### Crystals that contain boron: calculated band gap, density and mean nearest-neighbour distance

I ran PBE+D4 calculations in CP2K for 17 crystals that contain boron, and the table gives the resulting band gap, density and mean nearest-neighbour distance. I took the mean atomic mass directly from the formula, as it did not come out of the calculations. With PBE+D4, calculated band gaps tend to come out smaller than the measured values. Whether all of these crystals can be made was not something the calculations could show, and a few exist only on paper.

| crystal | structure | band gap (eV) | density (g/cm³) | mean atomic mass (u) | mean nearest-neighbour distance (Å) |
|---|---|---|---|---|---|
| AlB3N4 | Pmm2 | 2.56 | 2.4 | 14 | 1.499 |
| AlB3N4 | Imm2 | 3.09 | 2.5 | 14 | 1.499 |
| AlBN2 | Amm2 | 2.36 | 2.5 | 16 | 1.559 |
| B3PN2 | Amm2 | 0.73 | 2.3 | 15 | 1.564 |
| AlBN2 | P-4m2 | 3.09 | 3.4 | 16 | 1.691 |
| GaBPN | P-6m2 | 0.17 | 3.6 | 31 | 1.848 |
| BP | zinc blende | 1.32 | 3.0 | 21 | 1.949 |
| MgB2 | P6/mmm | 0.00 | 2.7 | 15 | 2.005 |
| InBAsN | P-6m2 | 0.00 | 5.0 | 54 | 2.019 |
| B2SbP | P-4m2 | 0.62 | 5.0 | 44 | 2.060 |
| AlBAs2 | Amm2 | 0.00 | 3.9 | 47 | 2.089 |
| B4Sb3P | P-43m | 0.87 | 5.7 | 55 | 2.103 |
| B2SbAs | R3m | 0.74 | 5.7 | 55 | 2.117 |
| In2B5Sb5P2 | Cm | 0.00 | 6.0 | 68 | 2.200 |
| AlBAs2 | P-4m2 | 0.67 | 4.3 | 47 | 2.212 |
| Al3BAs4 | P-43m | 0.59 | 4.0 | 49 | 2.264 |
| InBSb2 | P-4m2 | 0.00 | 5.9 | 92 | 2.481 |

Similar mean nearest-neighbour distance did not mean similar mean atomic mass here: MgB2 and InBAsN had 2.005 Å and 2.019 Å, but 15 u and 54 u. Crystals with a larger mean nearest-neighbour distance mostly had a higher mean atomic mass as well.

One exception was AlBAs2 (P-4m2): its mean nearest-neighbour distance was larger than that of B4Sb3P (2.212 Å against 2.103 Å), yet its mean atomic mass was lower (47 u against 55 u). I found a further exception in Al3BAs4 compared with B2SbAs. The mean nearest-neighbour distance of Al3BAs4 was larger (2.264 Å vs. 2.117 Å), but the mean atomic mass of Al3BAs4 was lower (49 u vs. 55 u).